Crystals that contain tin: densities of states near the Fermi level

The values in the table are computed ones: the densities of states near the Fermi level of 10 crystals that contain tin, from LDA runs in Quantum ESPRESSO 7.5. The crystal structures were relaxed beforehand with r2SCAN, a different method from the one used for these values. The mean atomic mass is not a calculated property here. It is taken straight from the composition given by the formula.

| crystal | structure | mean atomic mass (u) | DOS within 0.2 eV of the Fermi level (states/eV per atom) |
|---|---|---|---|
| Si4SnC | Imm2 | 40.5 | 0.2 |
| GeSn | C2/m | 95.7 | 0.4 |
| Ge5Sn2Pb | P3m1 | 101.0 | 0.2 |
| SiSn | Cm | 73.4 | 0.0 |
| TiSn | P6_3/mmc | 83.3 | 0.4 |
| SiGe2Sn3 | Cm | 88.2 | 0.1 |
| TaSn | P6_3/mmc | 149.8 | 1.2 |
| Ta3Sn | Pm-3n | 165.4 | 1.2 |
| Au3PdSn4 | P2/m | 146.5 | 0.3 |
| Si4GeSn3 | P2 | 67.6 | 0.0 |

- Crystals with a higher density of states near the Fermi level tend to have a higher mean atomic mass as well, though this is not a strict rule.
- Compare TiSn with Ge5Sn2Pb. Although TiSn has a higher density of states near the Fermi level (0.4 states/eV per atom versus 0.2 states/eV per atom), its mean atomic mass is lower (83.3 u versus 101.0 u).
- If we split the table into the 4 crystals that contain silicon and the rest, the mean density of states near the Fermi level comes out at 0.1 states/eV per atom and 0.6 states/eV per atom respectively.